The table lists the change in volume per atom, substitution energy and distance to the site's neighbours of 8 point defects in crystals that contain niobium. All values were calculated with PET-OMAD-S in UPET 0.3.1.

```
crystal    crystal structure                      defect  change in volume (%)  substitution energy (eV)  mean distance to neighbours (Å)
Ta5NbC6                 P2/m  Ti-doped, cell of 24 atoms                  -0.7                     -0.87                             2.20
Nb2AsP                    Cm  Hf-doped, cell of 24 atoms                   1.0                     -0.45                             2.61
ZrNb3C4                 R-3m  Ti-doped, cell of 32 atoms                  -1.3                      0.22                             2.23
NbRh                  P4/mmm  Mo-doped, cell of 32 atoms                  -0.4                      0.35                             2.75
Nb5Si3              P6_3/mcm  Ge-doped, cell of 32 atoms                   0.3                      0.40                             2.78
TaNbCN                  Pmm2   W-doped, cell of 32 atoms                  -0.5                      0.64                             2.19
Ba2TiNbO6             P4/mmm  Mg-doped, cell of 40 atoms                   0.9                      0.79                             2.13
Ta3NbC4                 Cmmm   P-doped, cell of 32 atoms                   2.8                      1.28                             2.42
```

Ge-doped Nb5Si3 has the largest distance to the site's neighbours here, 2.78 Å. Mg-doped Ba2TiNbO6 has the smallest, 2.13 Å. There is no clear tendency linking the distance to the site's neighbours to the change in volume per atom here. The 4 crystals that contain carbon have a mean distance to the site's neighbours of 2.26 Å. The others have a mean of 2.57 Å.

The defect energies use the pure elements as the source and sink of atoms. The defects themselves are neutral.